## Calculated density of states near the Fermi level and work function of films with (11-20) faces

Listed below are 9 films with (11-20) faces with their density of states near the Fermi level and work function. All values were calculated with PBEsol in GPAW 26.7.0. The calculations were done on structures that had previously been relaxed with r2SCAN.

| crystal | crystal structure | film | DOS within 0.2 eV of the Fermi level (states/eV per atom) | work function (eV) |
|---|---|---|---|---|
| MoB2(11-20) | P6/mmm | 6.0 Å | 0.521 | 5.404 |
| Ag2O(11-20) | CdI2 type | 7.7 Å | 0.833 | 5.191 |
| GaIn2Te2Se(11-20) | P3m1 | 4.2 Å | 0.259 | 4.488 |
| VSi2(11-20) | P6_222 | 5.3 Å | 0.810 | 4.364 |
| Sc2BiP(11-20) | P6_3/mmc | 7.6 Å | 0.303 | 4.047 |
| ScTe(11-20) | NiAs type | 18.2 Å | 0.820 | 3.466 |
| Zr2S(11-20) | CdI2 type | 7.0 Å | 1.149 | 3.435 |
| Ti6NO2(11-20) | P-31m | 5.1 Å | 1.366 | 3.401 |
| SrZrPI(11-20) | R3m | 4.0 Å | 1.132 | 2.782 |

A tendency can be seen for the work function to be smaller where the density of states near the Fermi level is higher. This does not hold for Ag2O(11-20) and Sc2BiP(11-20). The density of states near the Fermi level of Ag2O(11-20) is higher (0.833 states/eV per atom against 0.303 states/eV per atom), but its work function is larger, at 5.191 eV against 4.047 eV.